Crystals that contain oxygen: shear modulus and transverse speed of sound

Using the unnamed code with r2SCAN, we calculated the shear modulus and transverse speed of sound for 19 crystals that contain oxygen. The table shows what came out.

```
crystal                    shear modulus (GPa)  transverse speed of sound (km/s)
TiSi3O8 (P2/m)                             190                              6.67
CO2 (I-42d)                                137                              6.53
CaTiO3 (cubic perovskite)                  116                              5.43
ScAlO3 (R32)                               112                              5.32
BaSrTi2O6 (Fm-3m)                          121                              4.64
MgZnGe2O6 (R3)                              89                              3.97
LaSc2AlO6 (R3)                              72                              3.85
Sr2ZrTiO6 (Amm2)                            72                              3.75
ZrHfCO (P4/mmm)                            135                              3.66
ZrTiPb2O6 (P4/mmm)                          93                              3.38
Sr2HfPbO6 (Fm-3m)                           81                              3.28
BaZr2SnO6 (Pmm2)                            64                              3.27
GaPb2SbO6 (P4/mmm)                          96                              3.21
LiTa2AgO6 (R32)                             81                              3.12
Lu2VAsO8 (I-4m2)                            63                              3.09
Lu3AlO6 (R-3)                               81                              3.04
BaSrO2 (P-6m2)                              38                              2.58
V2Cd2O7 (C2/m)                              30                              2.53
BaSrCa2Sb2O (Imm2)                          25                              2.36
```

TiSi3O8 has the highest transverse speed of sound here, 6.67 km/s, while BaSrCa2Sb2O has the lowest transverse speed of sound, 2.36 km/s. Crystals with a higher shear modulus mostly have a higher transverse speed of sound as well. The tendency does not hold everywhere. Compare GaPb2SbO6 and LaSc2AlO6: the shear modulus is 96 GPa for GaPb2SbO6 and 72 GPa for LaSc2AlO6, while the transverse speed of sound is 3.21 km/s for GaPb2SbO6 and 3.85 km/s for LaSc2AlO6, so the transverse speed of sound of GaPb2SbO6 is lower. With shear moduli of 137 GPa and 135 GPa, CO2 and ZrHfCO are nearly alike in this respect, yet the transverse speed of sound of CO2 is 6.53 km/s and that of ZrHfCO is 3.66 km/s. Taking only the 5 crystals that contain titanium, we get a mean transverse speed of sound of 4.77 km/s. The other crystals give 3.56 km/s. A calculation of this type does not establish that a crystal can be made, and some of the crystals considered here exist only on paper.